Computed ionisation energy, electron affinity and mean nearest-neighbour distance for sheets that contain selenium

The table lists 14 sheets that contain selenium with their ionisation energy, electron affinity and mean nearest-neighbour distance. All values come from revTPSS calculations run in VASP 6.6.1.

| crystal | ionisation energy (eV) | electron affinity (eV) | mean nearest-neighbour distance (Å) |
|---|---|---|---|
| InSe | 6.106 | 4.257 | 2.656 |
| LiSbSe2 | 4.847 | 4.741 | 2.654 |
| HfSeS | 5.874 | 5.073 | 2.576 |
| Pb8Se5S3 | 4.434 | 2.963 | 2.758 |
| W2MoTe2Se2S2 | 5.103 | 3.563 | 2.495 |
| W2MoTe4Se2 | 4.874 | 3.556 | 2.629 |
| W2MoSe2S4 | 5.576 | 3.795 | 2.427 |
| Pb8SeS7 | 4.417 | 2.743 | 2.697 |
| Bi2Se3 | 6.059 | 5.039 | 2.904 |
| PbSe | 4.468 | 3.090 | 2.805 |
| Ge2Bi2Se5 | 5.567 | 4.880 | 2.829 |
| WMoSe4 | 5.271 | 3.700 | 2.524 |
| Pb2SeS | 4.441 | 2.936 | 2.742 |
| ZrSeS | 5.942 | 5.213 | 2.608 |

Put the ionisation energy next to the mean nearest-neighbour distance. No clear pattern shows up in this set. Bi2Se3 has the largest mean nearest-neighbour distance here, 2.904 Å. W2MoSe2S4 has the smallest, 2.427 Å.